**Results for crystals of space group Pmmm: formation energy and volume per atom**

Each row of the table is one of 17 crystals of space group Pmmm. The columns give the formation energy and volume per atom. All entries were obtained with r2SCAN+SOC in the unnamed plane-wave code.

| crystal | formation energy (eV/atom) | volume per atom (Å³) |
|---|---|---|
| HfTi3N4 | −1.914 | 10.10 |
| Al5Ru | −0.270 | 14.88 |
| Ta3MoC4 | −0.523 | 10.93 |
| Ti3MoN4 | −1.523 | 9.62 |
| ZrTa3C4 | −0.831 | 11.51 |
| Al5Ag | 0.020 | 16.22 |
| AgPtW3Mo3 | 0.260 | 15.63 |
| HfTa3C4 | −0.854 | 11.38 |
| RhIrWMo | −0.243 | 14.69 |
| Ti3NbN4 | −1.744 | 9.82 |
| Al5Cu | −0.024 | 15.10 |
| ZrTi3N4 | −1.897 | 10.20 |
| IrRuWMo | −0.131 | 14.73 |
| Nb3AgPtW3 | 0.118 | 16.67 |
| Ta3AgPtW3 | 0.073 | 16.60 |
| Al5Ir | −0.327 | 14.89 |
| TiTa3C4 | −0.859 | 10.87 |

Sorted by volume per atom, the table starts with Ti3MoN4 at 9.62 Å³. It ends with Nb3AgPtW3 at 16.67 Å³. The formation energy and the volume per atom tend to rise together. This holds for most, though not necessarily all, entries. Ti3MoN4 does not fit this pattern when set beside HfTi3N4. Its formation energy is higher, −1.523 eV/atom against −1.914 eV/atom. Its volume per atom is smaller, 9.62 Å³ against 10.10 Å³. Split the table into the 5 crystals that contain titanium and the others. The mean volume per atom is 10.12 Å³ in the first group. It is 14.44 Å³ in the second.